I've put the band gaps of 8 crystals of space group C222 into the table below. The figures come from LDA calculations run in VASP. I should mention that the crystal structures were relaxed beforehand with PBE, not with the method used here. The mean atomic mass isn't a calculated result, of course: it follows directly from the formula.

<table>
<tr><th>crystal</th><th>band gap (eV)</th><th>mean atomic mass (u)</th></tr>
<tr><td>Ge2Se6C</td><td>0.00</td><td>70</td></tr>
<tr><td>ZrSi2O6</td><td>4.77</td><td>27</td></tr>
<tr><td>Zr3HfO8</td><td>3.86</td><td>48</td></tr>
<tr><td>HfSi2O6</td><td>4.70</td><td>37</td></tr>
<tr><td>TiSi2O6</td><td>4.07</td><td>22</td></tr>
<tr><td>GaAlAs2</td><td>0.75</td><td>62</td></tr>
<tr><td>PdPtSn8</td><td>0.00</td><td>125</td></tr>
<tr><td>AuPdSn8</td><td>0.00</td><td>125</td></tr>
</table>

In TiSi2O6 4.07 eV, ZrSi2O6 4.77 eV, HfSi2O6 4.70 eV, with only one element going down the group, the band gap goes up and down rather than following a steady trend. On the whole, crystals with a larger band gap have a lower mean atomic mass, though not without exceptions. The trend breaks down for ZrSi2O6 and TiSi2O6. Although ZrSi2O6 has the larger band gap of the two (4.77 eV and 4.07 eV), its mean atomic mass is higher than that of TiSi2O6 (27 u and 22 u). Split the table into the 4 crystals that contain oxygen and the rest, and the mean band gap is 4.35 eV in the first group and 0.19 eV in the second. Band gaps calculated with LDA are usually smaller than measured ones.